### Log entry: change in volume per atom, density of states near the Fermi level and distance to the site's neighbours of point defects in crystals that contain osmium

The table holds 6 point defects in crystals that contain osmium with their change in volume per atom, density of states near the Fermi level and distance to the site's neighbours, all calculated with PBEsol using Quantum ESPRESSO.

\begin{tabular}{lrrrrr}
\hline
crystal & crystal structure & defect & change in volume (\%) & DOS within 0.4 eV of the Fermi level (states/eV per atom) & mean distance to neighbours (Å) \\
\hline
YOs2 & P6\_3/mmc & 8.33\% Sc & -0.6 & 0.9 & 3.1056 \\
K2OsBr6 & Fm-3m & Cl-doped, cell of 36 atoms & -0.6 & 0.4 & 2.3285 \\
Os & hcp & Ru-doped, cell of 36 atoms & -0.1 & 0.6 & 2.6957 \\
TiOs & CsCl type & Pt-doped, cell of 32 atoms & 0.3 & 0.3 & 2.6901 \\
OsMo3 & Pm-3n & Ag-doped, cell of 32 atoms & 0.4 & 1.0 & 2.8035 \\
Ba2LiOsO6 & Fm-3m & 16.7\% S & 13.3 & 0.5 & 2.3063 \\
\hline
\end{tabular}

The density of states near the Fermi level and the distance to the site's neighbours tend to rise together in this table, although a few rows break the pattern. I note Ba2LiOsO6 with 16.7% S as an exception. Against Pt-doped TiOs, it has the higher density of states near the Fermi level (0.5 states/eV per atom against 0.3 states/eV per atom), while its distance to the site's neighbours is smaller (2.3063 Å against 2.6901 Å). The distance to the site's neighbours runs from 2.3063 Å for Ba2LiOsO6 with 16.7% S up to 3.1056 Å for YOs2 with 8.33% Sc.